A table of maximum shift of a host atom and defect formation energy for boron interstitials

For 7 boron interstitials, the maximum shift of a host atom and defect formation energy were calculated with SevenNet-0 in SevenNet, and the table gathers the results.

| crystal | crystal structure | defect | max. shift of a host atom (Å) | defect formation energy (eV) |
|---|---|---|---|---|
| TaB | Cmcm | B interstitial, cell of 29 atoms | 0.57 | 3.1 |
| ZrTi3N4 | Cmmm | B interstitial, cell of 33 atoms | 1.16 | 3.1 |
| ZrTiN2 | R-3m | B interstitial, cell of 29 atoms | 0.49 | 2.4 |
| RuB2 | Pmmn | B interstitial, cell of 25 atoms | 0.14 | 2.3 |
| CaB6 | Pm-3m | B interstitial, cell of 57 atoms | 0.79 | 1.6 |
| TiSi | Pnma | B interstitial, cell of 33 atoms | 0.12 | 0.0 |
| Ti6NO2 | P-31m | B interstitial, cell of 28 atoms | 0.10 | -0.2 |

Sorting the table by defect formation energy reveals a broad trend: crystals with a higher defect formation energy mostly have a larger maximum shift of a host atom too. The B interstitial in ZrTiN2 and the B interstitial in CaB6 do not fit the pattern. The defect formation energy of the B interstitial in ZrTiN2, 2.4 eV, is higher than that of the B interstitial in CaB6, 1.6 eV, but its maximum shift of a host atom is smaller: 0.49 Å versus 0.79 Å.